The table lists the ionisation energy and minimum direct gap of 7 films with (010) faces. All values were calculated with optB88-vdW in SIESTA. The crystal structures were relaxed with r2SCAN beforehand.

\begin{tabular}{lrrrr}
\hline
crystal & crystal structure & film & ionisation energy (eV) & minimum direct gap (eV) \\
\hline
Cd5Se2S3(010) & Cm & 4.2 Å & 5.942 & 2.21 \\
MgZnO2(010) & Pmc2\_1 & 16.8 Å & 5.061 & 1.84 \\
Ge2Sb2Te5(010) & Cm & 6.0 Å & 4.574 & 0.74 \\
GaIn3Sb2As2(010) & Cm & 6.6 Å & 4.812 & 0.54 \\
Al4CO4(010) & Cmc2\_1 & 8.6 Å & 5.687 & 0.48 \\
SnPb4Te2S3(010) & I4mm & 9.3 Å & 4.159 & 0.45 \\
Sc3AlN4(010) & C2/m & 4.6 Å & 3.521 & 0.41 \\
\hline
\end{tabular}

In most cases, a higher ionisation energy goes with a larger minimum direct gap. An exception is Al4CO4(010). Its ionisation energy of 5.687 eV is higher than the 4.574 eV of Ge2Sb2Te5(010). Its minimum direct gap of 0.48 eV is smaller than the 0.74 eV of Ge2Sb2Te5(010). Cd5Se2S3(010) has the highest ionisation energy, 5.942 eV. Sc3AlN4(010) has the lowest ionisation energy, 3.521 eV.